The table that follows gathers 12 crystals that contain chromium together with their band gap on the k-point mesh and maximum atomic spin moment. The values are not measured but calculated, with r2SCAN as implemented in VASP. The crystal structures used here had previously been relaxed with PBE+U. Zero stands for any gap under 0.1 eV.

| crystal | structure | gap on the k-point mesh (eV) | max. spin moment of an atom (μB) |
|---|---|---|---|
| SrMn3Cr4O12 | Im-3 | 0.00 | 3.84 |
| SrLi2CrO4 | P3_121 | 1.69 | 1.86 |
| VCrO3F | Cmcm | 0.00 | 2.87 |
| KCrGe3O8 | P-1 | 2.28 | 2.87 |
| Cr8Cd3NiO16 | Cm | 0.00 | 2.88 |
| Cs2Cr4O9 | P4_2/m | 0.41 | 2.02 |
| RbCrCoF6 | C2/m | 1.44 | 2.88 |
| Sr3CrO4F | I4/mcm | 1.20 | 2.71 |
| Li3CrB2O6 | P2_1/c | 2.95 | 2.89 |
| NaLi2Cr6O12 | P-3 | 0.00 | 2.59 |
| Cr2Al4O9 | Pbam | 1.83 | 2.97 |
| CsCrTlO3 | Cmcm | 0.24 | 1.93 |

I can see no clear relation between maximum atomic spin moment and band gap on the k-point mesh in this table. KCrGe3O8 and Cr8Cd3NiO16 have nearly the same maximum atomic spin moment, 2.87 μB and 2.88 μB, but clearly different band gaps on the k-point mesh: 2.28 eV and 0.00 eV.